All values of maximum zone-centre phonon frequency without LO shift, volume per atom and elastic constant C12 in the table refer to 9 crystals of space group Fm-3m that contain iron and were computed with UPET at the PET-OMat-S level. These calculations do not establish that all of the crystals can be made. Some of them exist only on paper.

| crystal | max. phonon at Γ, no LO shift (cm⁻¹) | volume per atom (Å³) | C12 (GPa) |
|---|---|---|---|
| Sr2FeTeO6 | 725.5 | 13.172 | 80.2 |
| Sr2FeSeO6 | 653.2 | 12.176 | 89.2 |
| La2AlFeO6 | 743.3 | 11.220 | 97.8 |
| GaFe3 | 267.1 | 11.880 | 103.7 |
| Sr2FeSO6 | 701.6 | 11.275 | 109.5 |
| FeAu7 | 149.1 | 17.432 | 131.1 |
| MnFeNi6 | 298.3 | 11.151 | 149.7 |
| Fe3Si | 337.1 | 10.854 | 154.5 |
| MnFePt6 | 204.9 | 15.024 | 170.6 |

In general, a higher maximum zone-centre phonon frequency without LO shift goes along with a lower elastic constant C12 in this set. For Fe3Si and GaFe3 the tendency does not hold. With 337.1 cm⁻¹, the maximum zone-centre phonon frequency without LO shift of Fe3Si is higher than the 267.1 cm⁻¹ of GaFe3, yet its elastic constant C12, 154.5 GPa, is higher than 103.7 GPa. Averaged over the 4 crystals that contain oxygen, the elastic constant C12 is 94.2 GPa, compared with 141.9 GPa for the others.